## Transverse speed of sound and Young's modulus of elemental crystals

The table lists the calculated transverse speed of sound and Young's modulus of 13 elemental crystals, obtained with PBE in CP2K.

\begin{tabular}{lrrr}
\hline
crystal & structure & transverse speed of sound (km/s) & Young's modulus (GPa) \\
\hline
Hf & hcp & 2.096 & 147 \\
Zr & fcc & 2.258 & 88 \\
Y & hcp & 2.397 & 64 \\
Ge & R-3 & 2.653 & 95 \\
Sc & fcc & 2.676 & 57 \\
Sc & P6/mmm & 2.995 & 70 \\
Sc & hcp & 3.165 & 77 \\
Os & hcp & 3.485 & 670 \\
Tc & hcp & 3.513 & 356 \\
Tc & fcc & 3.518 & 358 \\
Si & diamond & 5.274 & 154 \\
C & diamond & 12.248 & 1116 \\
C & P6\_3/mmc & 12.277 & 1125 \\
\hline
\end{tabular}

Of the crystals listed, C (P6_3/mmc) has the highest Young's modulus (1125 GPa) and Sc (fcc) the lowest Young's modulus (57 GPa). In most cases the transverse speed of sound is higher where the Young's modulus is higher. The tendency does not hold for Hf and Sc (fcc): the Young's modulus of Hf is higher (147 GPa against 57 GPa), while its transverse speed of sound is lower (2.096 km/s against 2.676 km/s).